### Computed density of states near the Fermi level and defect formation energy of selected nitrogen vacancies

This table collects calculated density of states near the Fermi level and defect formation energy for 13 nitrogen vacancies, obtained with PBEsol in GPAW.

| crystal | crystal structure | defect | DOS within 0.4 eV of the Fermi level (states/eV per atom) | defect formation energy (eV) |
|---|---|---|---|---|
| ScCu2IN2 | P-6m2 | N vacancy, cell of 23 atoms | 0.477 | −0.7 |
| Nb2N | P-31m | N vacancy (site 1 of 2), cell of 26 atoms | 0.519 | 0.5 |
| TaWMo2N4 | P3m1 | N vacancy (next to 1 Mo and 3 W), cell of 31 atoms | 0.615 | 1.2 |
| TiNbCN | I-4m2 | N vacancy (next to 2 Nb and 4 Ti), cell of 31 atoms | 0.356 | 2.4 |
| VMo3N4 | P-3m1 | N vacancy (next to 3 Mo and 3 V), cell of 31 atoms | 0.479 | 2.5 |
| Al3InPN3 | Cm | N vacancy (site 2 of 3), cell of 23 atoms | 0.148 | 2.7 |
| HfTi3N4 | P4/mmm | N vacancy (next to 1 Hf and 5 Ti), cell of 31 atoms | 0.408 | 2.9 |
| HfTi2Nb2N5 | C2/m | N vacancy (next to 2 Hf, 1 Nb and 3 Ti), cell of 29 atoms | 0.423 | 2.9 |
| ZrTi2N3 | P-3m1 | N vacancy (next to 6 Ti), cell of 23 atoms | 0.418 | 2.9 |
| Al5AsP2N2 | R3m | N vacancy (site 1 of 2), cell of 29 atoms | 0.136 | 3.2 |
| ZrHf3C2N2 | Pm | N vacancy (next to 5 Hf and 1 Zr), cell of 31 atoms | 0.235 | 3.4 |
| Zr4HfN5 | I4/m | N vacancy (next to 1 Hf and 5 Zr), cell of 29 atoms | 0.337 | 3.4 |
| ScZr2CN2 | P3m1 | N vacancy (next to 6 Zr), cell of 23 atoms | 0.221 | 3.6 |

As a tendency, the defect formation energy decreases as the density of states near the Fermi level increases, so crystals with a higher density of states near the Fermi level mostly show a lower defect formation energy. The N vacancy in HfTi2Nb2N5 goes against this tendency: its density of states near the Fermi level is higher than that of the N vacancy in TiNbCN (0.423 states/eV per atom against 0.356 states/eV per atom), yet its defect formation energy is higher (2.9 eV against 2.4 eV).

Another exception is found for the N vacancy in Zr4HfN5. With 0.337 states/eV per atom, its density of states near the Fermi level is higher than the 0.148 states/eV per atom of the N vacancy in Al3InPN3, but its defect formation energy (3.4 eV) is higher than that of the N vacancy in Al3InPN3 (2.7 eV). The N vacancy in ScCu2IN2 and the N vacancy in VMo3N4 have nearly the same density of states near the Fermi level (0.477 states/eV per atom and 0.479 states/eV per atom) but clearly different defect formation energies (−0.7 eV and 2.5 eV). The highest defect formation energy belongs to the N vacancy in ScZr2CN2, at 3.6 eV, while the N vacancy in ScCu2IN2 has the lowest, at −0.7 eV. Taking the 4 crystals that contain zirconium separately, their mean defect formation energy is 3.3 eV, compared with 2.0 eV for the remaining crystals. The defects are neutral, and their energies are given for atoms exchanged with the pure elements.